Using r2SCAN in VASP, the minimum direct gap, effective electron mass and volume per atom were calculated for 15 crystals of space group P-43m, and these values make up the table below. The mean atomic mass is included for comparison, and it is obtained from the chemical formula rather than from the calculations.

| crystal | mean atomic mass (u) | minimum direct gap (eV) | electron mass (mₑ) | volume per atom (Å³) |
|---|---|---|---|---|
| Y4P2Te3 | 88.93 | 0.35 | 0.279 | 37.1 |
| Si3P4 | 29.74 | 0.73 | 0.384 | 18.7 |
| Sn3P4 | 68.58 | 1.17 | 0.334 | 25.2 |
| Ga4As3P | 66.83 | 1.25 | 0.070 | 22.1 |
| Cu4I3Cl | 83.79 | 1.36 | 0.214 | 25.2 |
| Zn4Te3Se | 90.41 | 1.57 | 0.121 | 27.1 |
| Zn4TeSe3 | 78.25 | 1.57 | 0.126 | 24.1 |
| Y2Mg3Bi4 | 120.74 | 1.68 | 0.417 | 37.2 |
| Y2Mg3Sb4 | 81.97 | 1.75 | 0.424 | 35.4 |
| Y2Mg3As4 | 61.16 | 2.02 | 0.430 | 28.9 |
| Y2Mg3P4 | 41.62 | 2.06 | 0.440 | 26.8 |
| Na3CaYSe4 | 57.09 | 3.29 | 0.539 | 30.7 |
| GaAl3N4 | 25.84 | 4.01 | 0.447 | 10.7 |
| ZrHf3O8 | 62.89 | 4.93 | 1.041 | 10.9 |
| Sr4Cl5F3 | 48.73 | 5.80 | 0.459 | 24.4 |

In most cases, the crystals with a larger minimum direct gap are also the ones whose effective electron mass is larger, so the two properties tend to rise together. Not all crystals fit this pattern, as the case of Zn4Te3Se and Si3P4 shows: the minimum direct gap of Zn4Te3Se is larger (1.57 eV against 0.73 eV), while its effective electron mass is smaller (0.121 mₑ against 0.384 mₑ).

The crystals Ga4As3P and Y4P2Te3 break the pattern as well, since Ga4As3P combines the larger minimum direct gap of the two (1.25 eV vs. 0.35 eV) with a smaller effective electron mass (0.070 mₑ vs. 0.279 mₑ). Of all the crystals in the table, Sr4Cl5F3 has the largest minimum direct gap at 5.80 eV, while Y4P2Te3 has the smallest minimum direct gap at 0.35 eV. In the series Y2Mg3P4 2.06 eV, Y2Mg3As4 2.02 eV, Y2Mg3Sb4 1.75 eV, Y2Mg3Bi4 1.68 eV, only one element changes as it moves down a group of the periodic table, and the minimum direct gap falls at each step.